### Calculated band gaps of crystals of space group P-3m1

The table lists the band gaps of 11 crystals of space group P-3m1, calculated with HSE06 in VASP 6.6.1. All structures had been relaxed with r2SCAN+rVV10 prior to these calculations. Mean atomic mass is determined by the formula and was not computed.

| crystal | band gap (eV) | mean atomic mass (u) |
|---|---|---|
| In4GeTe6S | 0.00 | 110.80 |
| Ga4GeTe6S | 0.00 | 95.77 |
| GeTeSe | 0.00 | 93.07 |
| In2Ge2Te5 | 0.00 | 112.54 |
| GeSnTe4 | 0.00 | 116.96 |
| GeSnSe4 | 0.57 | 84.54 |
| Sc4GeTe6S | 0.62 | 87.51 |
| Ge2Bi2Se5 | 0.80 | 106.45 |
| Sc2Ge2Se5 | 1.17 | 70.00 |
| GeSnS4 | 1.47 | 53.26 |
| GeSnO4 | 3.67 | 42.56 |

A higher mean atomic mass is mostly accompanied by a smaller band gap. Compared with GeTeSe, Ge2Bi2Se5 has a higher mean atomic mass (106.45 u against 93.07 u), while its band gap is larger (0.80 eV against 0.00 eV). Mean band gap: 0.10 eV for the 6 crystals that contain tellurium, 1.54 eV for the rest. For GeSnO4 3.67 eV, GeSnS4 1.47 eV, GeSnSe4 0.57 eV, GeSnTe4 0.00 eV, where a single element is replaced by its heavier homologue, the band gap falls at every step.